Lattice parameter b and mean nearest-neighbour distance for a set of crystals of space group Pbca

Using PET-OMat-S in UPET 0.3.1, we obtained the lattice parameter b and mean nearest-neighbour distance of 10 crystals of space group Pbca. The table shows them. The mean atomic mass follows directly from the composition. It is not computed.

```
crystal  mean atomic mass (u)  b (Å)  mean nearest-neighbour distance (Å)
NiP                      44.8  6.933                                2.254
ZnAs                     70.2  7.356                                2.480
ZnSb                     93.6  7.846                                2.684
ZnBi                    137.2  8.166                                2.755
SiO2                     20.0  8.367                                1.770
CdSb                    117.1  8.418                                2.854
MgSb                     73.0  8.527                                2.863
TiO2                     26.6  9.272                                1.887
HfO2                     70.2  9.872                                2.054
ZrO2                     41.1  9.997                                2.068
```

The mean nearest-neighbour distance largely follows the mean atomic mass. Crystals with a higher mean atomic mass mostly show a larger mean nearest-neighbour distance. ZnBi and MgSb go against this trend. The mean atomic mass of ZnBi is higher (137.2 u against 73.0 u). Yet its mean nearest-neighbour distance is smaller: 2.755 Å against 2.863 Å.